# Table of elastic constant C12, maximum zone-centre phonon frequency without LO shift and shear modulus for crystals of space group I4_1/amd that contain oxygen

Each row gives the elastic constant C12, maximum zone-centre phonon frequency without LO shift and shear modulus of one of 6 crystals of space group I4_1/amd that contain oxygen, as calculated with r2SCAN in the unnamed plane-wave code.

| crystal | C12 (GPa) | max. phonon at Γ, no LO shift (cm⁻¹) | shear modulus (GPa) |
|---|---|---|---|
| TiO2 | 159 | 631 | 62 |
| TaGaO4 | 125 | 948 | 85 |
| SnO2 | 79 | 748 | 55 |
| ThGeO4 | 60 | 827 | 56 |
| TaBO4 | 43 | 1004 | 172 |
| WPbO4 | 33 | 954 | 16 |

The tendency is clear but not strict: a higher elastic constant C12 usually means a lower maximum zone-centre phonon frequency without LO shift. An exception: TaGaO4, with elastic constant C12 125 GPa, has a maximum zone-centre phonon frequency without LO shift of 948 cm⁻¹, while SnO2, with elastic constant C12 79 GPa, has 748 cm⁻¹. So TaGaO4 has the higher elastic constant C12, but its maximum zone-centre phonon frequency without LO shift is higher. Of all entries, TaBO4 has the highest maximum zone-centre phonon frequency without LO shift, at 1004 cm⁻¹, and TiO2 the lowest, at 631 cm⁻¹.